The table lists the elastic constant C33 and minimum optical phonon frequency of 13 crystals of two elements, calculated with SevenNet-l3i5 in SevenNet 0.13.0.

```
crystal            C33 (GPa)  min. optical phonon at Γ (cm⁻¹)
Sn3N4 (P31c)          170.31                             64.0
FeNi2 (I4/mmm)        296.00                            158.8
ZrPb3 (I4/mmm)         79.96                             15.0
Si3N4 (P6_3/m)        499.18                            161.9
Ta4C5 (I4/m)          586.26                            108.5
Nb5P6 (P6_3/mcm)      122.30                            -44.2
PdPt5 (P-6m2)         287.23                             33.0
MnFe2 (CdI2 type)     413.87                            114.4
HfO2 (P4_2/nmc)       264.31                             33.4
V2Mn (CdI2 type)      282.13                             94.8
Ru4W (I4/m)           351.36                             87.1
Zr5Se4 (I4/m)         139.51                             76.0
Al2Re (CdI2 type)     472.47                             97.1
```

Si3N4 shows the highest minimum optical phonon frequency, 161.9 cm⁻¹. At the other end, Nb5P6 has the lowest minimum optical phonon frequency, -44.2 cm⁻¹. On the whole, the minimum optical phonon frequency and the elastic constant C33 rise together, with a higher minimum optical phonon frequency mostly matching a higher elastic constant C33. FeNi2 and Al2Re run against this tendency. FeNi2 has the higher minimum optical phonon frequency of the two (158.8 cm⁻¹ against 97.1 cm⁻¹), yet its elastic constant C33 is lower (296.00 GPa against 472.47 GPa). With minimum optical phonon frequency values of 158.8 cm⁻¹ and 161.9 cm⁻¹, FeNi2 and Si3N4 are close in minimum optical phonon frequency. Their elastic constant C33 values, 296.00 GPa and 499.18 GPa, are clearly apart. The table reports imaginary phonon frequencies with a negative sign. Any such frequency implies that the structure is not stable in this form.